This table lists the volume per atom and density of 6 crystals that contain copper, which I calculated with PBE in Quantum ESPRESSO 7.5. Note on the mean atomic mass: it is derived from the formula, not from the calculations.

| crystal | structure | volume per atom (Å³) | mean atomic mass (u) | density (g/cm³) |
|---|---|---|---|---|
| NiCu4 | C2/m | 11.635 | 62.58 | 8.9 |
| In3CoCu | P3m1 | 18.671 | 93.39 | 8.3 |
| ZnCu2O3 | Pmmn | 10.777 | 40.08 | 6.2 |
| Cu2HgSnS4 | I-4 | 21.997 | 71.83 | 5.4 |
| SrCaCu2Se4 | P4/mmm | 24.171 | 71.33 | 4.9 |
| ZnAlCuP2 | Pmmm | 18.172 | 43.57 | 4.0 |

I find the largest volume per atom for SrCaCu2Se4 (24.171 Å³) and the smallest volume per atom for ZnCu2O3 (10.777 Å³). I see a tendency for crystals with a larger volume per atom to have a higher mean atomic mass too, with some exceptions. Compare SrCaCu2Se4 with In3CoCu. With 24.171 Å³ against 18.671 Å³, SrCaCu2Se4 has a larger volume per atom, yet its mean atomic mass of 71.33 u is lower than the 93.39 u of In3CoCu.